**Calculated ionisation energy, minimum direct gap and electron affinity for films with (100) faces**

Here are 10 films with (100) faces, each with its ionisation energy, minimum direct gap and electron affinity. None of these numbers is measured. They come from PBE+D3 calculations that I ran in CP2K 2026.2. The atomic positions and cells had been relaxed with PBE before I ran these calculations.

```
crystal          crystal structure    film  ionisation energy (eV)  minimum direct gap (eV)  electron affinity (eV)
SnO2(100)                     I4/m  10.8 Å                     7.6                     0.96                    6.94
GeO2(100)                     Pbcn   8.8 Å                     8.3                     1.76                    6.71
InHO2(100)                  Pmn2_1  16.7 Å                     6.4                     1.55                    4.90
CuAgAs2S2(100)              Pmn2_1   5.8 Å                     5.1                     1.07                    4.00
GaIn4As3P2(100)               Imm2   4.2 Å                     5.2                     1.31                    3.91
Na2BiSbO4(100)                  C2  11.8 Å                     5.4                     1.57                    3.88
MgZnO2(100)                 Pmn2_1   6.6 Å                     5.9                     2.19                    3.73
Si2CN4(100)                   Aea2  13.8 Å                     6.8                     3.73                    3.05
CaH2(100)                     Pnma  14.8 Å                     5.6                     3.55                    2.41
CsLiBr2(100)                P4/nmm  13.1 Å                     6.0                     4.16                    1.83
```

As a rule of thumb, the electron affinity and the minimum direct gap pull in opposite directions here: where the electron affinity is larger, the minimum direct gap tends to be smaller. The tendency does not hold for GeO2(100) compared with GaIn4As3P2(100). Although the electron affinity of GeO2(100) is larger (6.71 eV against 3.91 eV), its minimum direct gap, 1.76 eV, is larger than the 1.31 eV of GaIn4As3P2(100). The 5 crystals that contain oxygen average 1.61 eV in minimum direct gap. The remaining ones average 2.76 eV. The minimum direct gaps range from 0.96 eV for SnO2(100) up to 4.16 eV for CsLiBr2(100).